## Crystals of three elements: estimated Vickers hardness and Debye temperature

Below are 9 crystals of three elements. For each one, the table shows the estimated Vickers hardness and Debye temperature that come out of our PBE calculations in the unnamed plane-wave code.

```
crystal	estimated Vickers hardness (GPa)	elastic Debye temperature (K)
Si4SnC5 (I-4m2)	23	878.30
Al2GaN3 (P3m1)	17	777.54
GaAlN2 (P3m1)	17	724.87
Al2PN (P3m1)	9	620.92
AlGa3P4 (P-4m2)	8	448.45
Ga7Sb3P4 (R3)	6	329.34
AlInP2 (Cm)	6	377.62
In4P3N (P-43m)	5	295.45
In6SbAs5 (Pm)	4	222.66
```

When the Debye temperature goes up, the estimated Vickers hardness mostly goes up with it. Of all these crystals, In6SbAs5 shows the lowest Debye temperature at 222.66 K, while Si4SnC5 reaches 878.30 K, the highest Debye temperature here.